Calculated change in volume per atom, density of states near the Fermi level, substitution energy and distance to the site's neighbours for tin-doped crystals that contain molybdenum

Below are the change in volume per atom, density of states near the Fermi level, substitution energy and distance to the site's neighbours for 11 tin-doped crystals that contain molybdenum. All values were calculated with PBEsol using VASP.

| crystal | crystal structure | defect | change in volume (%) | DOS within 0.4 eV of the Fermi level (states/eV per atom) | substitution energy (eV) | mean distance to neighbours (Å) |
|---|---|---|---|---|---|---|
| Mo | bcc | Sn-doped, cell of 32 atoms | 0.85 | 0.609 | 0.43 | 2.7931 |
| TaAl5CuMo | P4/mmm | Sn-doped, cell of 32 atoms | 1.17 | 0.310 | 0.41 | 2.8462 |
| NbMoAs2 | P-3m1 | Sn-doped, cell of 32 atoms | 1.34 | 0.477 | 1.41 | 2.7201 |
| AlMoB | Cmcm | Sn-doped, cell of 30 atoms | 1.75 | 0.253 | 1.76 | 2.4737 |
| AlMoSi | P3_212 | Sn-doped, cell of 27 atoms | 1.79 | 0.458 | 1.17 | 2.7403 |
| TiAl6Mo | C2/m | Sn-doped, cell of 24 atoms | 1.96 | 0.338 | 0.98 | 2.8558 |
| TaMoN2 | P-3m1 | Sn-doped, cell of 36 atoms | 2.03 | 0.328 | 3.87 | 2.2847 |
| NbMoN2 | P-6m2 | Sn-doped, cell of 36 atoms | 2.24 | 0.392 | 2.70 | 2.3513 |
| WMoN2 | Pmm2 | Sn-doped, cell of 32 atoms | 2.48 | 0.520 | 3.35 | 2.3369 |
| TiMoN2 | P-6m2 | Sn-doped, cell of 36 atoms | 2.68 | 0.440 | 5.65 | 2.3005 |
| WMoSi3Ge | P4mm | Sn-doped, cell of 24 atoms | 2.81 | 0.175 | 1.85 | 2.7388 |

- Sn-doped WMoSi3Ge has the largest change in volume per atom in the table, 2.81 %, and Sn-doped Mo the smallest, 0.85 %.
- A larger change in volume per atom mostly goes with a higher substitution energy in this table.
- Sn-doped WMoSi3Ge goes against this tendency. Its change in volume per atom is larger than that of Sn-doped TaMoN2 (2.81 % against 2.03 %), yet its substitution energy, 1.85 eV, is lower than the 3.87 eV of Sn-doped TaMoN2.
- For the 4 crystals that contain nitrogen, the change in volume per atom averages 2.36 %. The other crystals average 1.67 %.

Each defect is neutral, and its energy is counted for atoms exchanged with the pure elements.